# Crystals of space group I4/mmm and their calculated degree of spin polarisation near the Fermi level, product of resistivity and mean free path and Fermi velocity

VASP 6.6.1 calculations at the PBE level were carried out for 6 crystals of space group I4/mmm, and the resulting degree of spin polarisation near the Fermi level, product of resistivity and mean free path and Fermi velocity are tabulated below.

```
crystal  degree of spin polarisation (%)  resistivity × mean free path (×10⁻¹⁶ Ω m²)  mean Fermi velocity (×10⁵ m/s)
VPt3                               32.60                                         9.6                             3.0
Co2NiCu                            73.24                                         6.6                             2.6
CoNi2Pd                            75.85                                         6.2                             2.5
Co2Cu                              67.41                                         6.0                             3.4
Ni2Pt                              70.32                                         5.0                             2.8
Co2Ir                              11.75                                         4.8                             3.0
```

Crystals with a higher Fermi velocity tend to have a lower degree of spin polarisation near the Fermi level. Against this trend, the degree of spin polarisation near the Fermi level of Co2Cu (67.41 %) is higher than that of Co2Ir (11.75 %), even though the Fermi velocity of Co2Cu (3.4 ×10⁵ m/s) is higher than that of Co2Ir (3.0 ×10⁵ m/s).